A table of crystals of two elements with their volume per atom and density

Below are 7 crystals of two elements. Their volume per atom and density come from SevenNet-l3i5 calculations carried out in SevenNet 0.13.0. The formula alone fixes the mean atomic mass, so this column is not a calculated result.

| crystal | structure | volume per atom (Å³) | mean atomic mass (u) | density (g/cm³) |
|---|---|---|---|---|
| AuSn4 | Ccce | 26.334 | 134.36 | 8.5 |
| AlIn3 | P-6m2 | 25.005 | 92.86 | 6.2 |
| SiGe3 | R3m | 22.781 | 61.49 | 4.5 |
| Pd3Sn | Cu3Au type | 16.556 | 109.49 | 11.0 |
| Al3Pd2 | P-3m1 | 16.265 | 58.76 | 6.0 |
| CoPt | P4/mmm | 13.572 | 127.01 | 15.5 |
| MgF2 | rutile | 11.298 | 20.77 | 3.1 |

The highest density belongs to CoPt, at 15.5 g/cm³. The lowest belongs to MgF2, at 3.1 g/cm³. Crystals with a higher mean atomic mass mostly have a higher density as well. AuSn4 and Pd3Sn go against this tendency: AuSn4 has the higher mean atomic mass (134.36 u against 109.49 u), yet its density, 8.5 g/cm³, is lower than that of Pd3Sn, 11.0 g/cm³. More room per atom makes AuSn4 less dense than Pd3Sn. The volume per atom is 26.334 Å³ for AuSn4 and 16.556 Å³ for Pd3Sn, and this more than offsets the higher mean atomic mass of AuSn4.